## Results for crystals of space group Amm2: volume per atom and minimum direct gap

The following table holds volume per atom and minimum direct gap of 10 crystals of space group Amm2, as computed with PBEsol in VASP. Mean atomic mass needs no calculation. The formula fixes it.

| crystal | mean atomic mass (u) | volume per atom (Å³) | minimum direct gap (eV) |
|---|---|---|---|
| HfCd2Cu4SnS8 | 65 | 20.620 | 0.4 |
| ZrHf3S8 | 74 | 19.746 | 0.7 |
| Al2GaInP4 | 45 | 21.525 | 1.3 |
| YGa3N4 | 44 | 12.944 | 1.4 |
| Tl2ICl | 143 | 33.916 | 1.6 |
| NaTa2AgO6 | 59 | 12.335 | 2.2 |
| CuAgC4N6 | 25 | 14.097 | 2.4 |
| LiLaTi2O6 | 34 | 11.562 | 2.7 |
| NaLiTa2O6 | 49 | 12.296 | 2.8 |
| MgTiGeO5 | 28 | 11.058 | 2.9 |

Tl2ICl has the largest volume per atom in the table, at 33.916 Å³, and MgTiGeO5 the smallest, at 11.058 Å³. The volume per atom and the minimum direct gap tend to move in opposite directions: a larger volume per atom usually comes with a smaller minimum direct gap. Tl2ICl and ZrHf3S8 do not fit the tendency. With the larger volume per atom (33.916 Å³ against 19.746 Å³), Tl2ICl still has the larger minimum direct gap (1.6 eV against 0.7 eV). The 4 crystals that contain oxygen have a mean volume per atom of 11.813 Å³. The others average 20.475 Å³.